**Calculated maximum shift of a host atom and defect formation energy of point defects in crystals that contain cadmium**

The table below gives the calculated maximum shift of a host atom and defect formation energy of 8 point defects in crystals that contain cadmium, obtained with PET-OMat-S in UPET 0.3.1.

\begin{tabular}{lrrrr}
\hline
crystal & crystal structure & defect & max. shift of a host atom (Å) & defect formation energy (eV) \\
\hline
Cd5HgSeS5 & P31m & H interstitial, cell of 37 atoms & 0.7 & 0.61 \\
CdSe & zinc blende & Cd-on-Se antisite, cell of 32 atoms & 0.2 & 1.90 \\
HgCdTe2 & P3m1 & Te vacancy (next to 1 Cd and 3 Hg), cell of 35 atoms & 0.8 & 2.02 \\
ZnCdTeSe & P3m1 & Se vacancy, cell of 35 atoms & 0.7 & 2.72 \\
MgCd3HgTe5 & Imm2 & Te vacancy (site 3 of 5), cell of 29 atoms & 0.9 & 2.79 \\
MgZnCd2TeS3 & Pm & S vacancy (next to 1 Cd, 2 Mg and 1 Zn), cell of 31 atoms & 0.7 & 3.34 \\
Mg4CdS5 & R3m & S vacancy (site 4 of 5), cell of 29 atoms & 0.8 & 3.60 \\
Cd2GeSnO6 & R3 & Ge vacancy, cell of 39 atoms & 0.5 & 10.27 \\
\hline
\end{tabular}

The maximum shift of a host atom and the defect formation energy do not appear to be related here in any clear way. Averaged over the 3 crystals that contain selenium, the defect formation energy is 1.74 eV. For the others it is 4.40 eV.

Only neutral defects are considered, and atoms are exchanged with the pure elements.